Band gaps for crystals of space group C2/c

For 10 crystals of space group C2/c, the band gaps were calculated in SIESTA with PBEsol. The results are tabulated here. Before these calculations, each structure was relaxed with PBE. Mean atomic mass: from the formula, not computed.

| crystal | band gap (eV) | mean atomic mass (u) |
|---|---|---|
| In2PtBi2 | 0.00 | 168.54 |
| Pb3TeSe2 | 0.53 | 151.19 |
| SrLaI4 | 0.00 | 122.36 |
| CsGaS2 | 2.97 | 66.69 |
| Co4B3 | 0.00 | 38.31 |
| Nb2O5 | 2.39 | 37.97 |
| Sc2AlN3 | 0.46 | 26.49 |
| Li2ZrO3 | 3.77 | 25.52 |
| TiSi2O6 | 3.33 | 22.23 |
| Li2TiO3 | 3.07 | 18.29 |

Where the mean atomic mass is higher, the band gap is usually smaller. Compare Pb3TeSe2 and Co4B3: mean atomic mass 151.19 u against 38.31 u, band gap 0.53 eV against 0.00 eV. Despite the higher mean atomic mass, Pb3TeSe2 has the larger band gap. Of the listed crystals, 4 contain oxygen. Their mean band gap is 3.14 eV, against 0.66 eV for the remainder.